Let's look at 10 crystals that contain indium. We use VASP 6.6.1 with PBE to calculate their volume per atom and formation energy, and the table sums them up. One column is not a calculated result: the mean atomic mass, which we read off the formula.

| crystal | structure | volume per atom (Å³) | mean atomic mass (u) | formation energy (eV/atom) |
|---|---|---|---|---|
| Zn2Al2GaInO8 | Cm | 11.1 | 36 | −2.04 |
| InCuSn2O6 | R3 | 13.0 | 51 | −1.35 |
| YInGe2O7 | C2 | 13.9 | 42 | −2.13 |
| InCo2AgAs7 | P2_1/m | 20.5 | 79 | 0.05 |
| Nd2Mn2In | P4/mbm | 23.8 | 103 | 0.01 |
| Ga3InAs4 | R3m | 25.2 | 78 | −0.30 |
| Ga3In3SbAsP4 | Pm | 25.5 | 73 | −0.23 |
| InAuTe2 | I4/mcm | 27.1 | 142 | 0.13 |
| LiInTe2 | I4/mcm | 29.9 | 94 | −0.49 |
| In4Bi3Sb | Pmma | 30.7 | 151 | 0.00 |

When the formation energy goes up, the mean atomic mass mostly goes up with it. Not every pair follows it. InCo2AgAs7 has a formation energy of 0.05 eV/atom and In4Bi3Sb one of 0.00 eV/atom, but the mean atomic mass of InCo2AgAs7 is 79 u, which is lower than the 151 u of In4Bi3Sb. The formation energy runs from −2.13 eV/atom for YInGe2O7 up to 0.13 eV/atom for InAuTe2. Averaging the formation energy over the 3 crystals that contain oxygen gives −1.84 eV/atom. Over the remaining crystals it gives −0.12 eV/atom.